## Films that contain titanium: minimum direct gap and ionisation energy

The table lists the minimum direct gap and ionisation energy of 13 films that contain titanium, all calculated with PBEsol in VASP. Before these calculations, the structures had been relaxed with PBE.

```
crystal          crystal structure                   film  minimum direct gap (eV)  ionisation energy (eV)
RbNaTiF6(110)                F-43m                  9.0 Å                    4.148                     8.3
HfTiO4(100)                 Pmn2_1                  5.9 Å                    4.069                     7.6
ZrTiO4(100)                  I-4m2                  5.9 Å                    2.749                     6.7
MgTi2O5(001)                  Cmcm                 10.1 Å                    2.512                     6.2
SrTiO3(100)                 I4/mcm                 11.1 Å                    2.478                     6.2
TiO2(001)                 I4_1/amd                 12.1 Å                    1.750                     6.3
TiSiO4(100)                   Cmmm                 12.6 Å                    1.312                     7.6
Ti3S2O4(001)                     –  7 Å, S at the surface                    1.051                     6.9
CaTiTeO2(11-20)               P3m1                  7.3 Å                    0.978                     4.2
TiS2(110)                   Pca2_1                 12.7 Å                    0.520                     5.5
TiSiC2(10-10)               P6_3mc                 14.0 Å                    0.512                     4.9
TiC(110)               zinc blende                 10.0 Å                    0.479                     3.7
HfTiS4(010)                     Pc                 17.9 Å                    0.449                     5.9
```

Sort by ionisation energy and the minimum direct gap mostly climbs along, though a few crystals step out of line. The trend fails for Ti3S2O4(001) and MgTi2O5(001). Ti3S2O4(001) leads in ionisation energy, 6.9 eV to 6.2 eV, and yet its minimum direct gap of 1.051 eV is smaller than the 2.512 eV of MgTi2O5(001). The minimum direct gap spans from HfTiS4(010), at 0.449 eV, to RbNaTiF6(110), at 4.148 eV.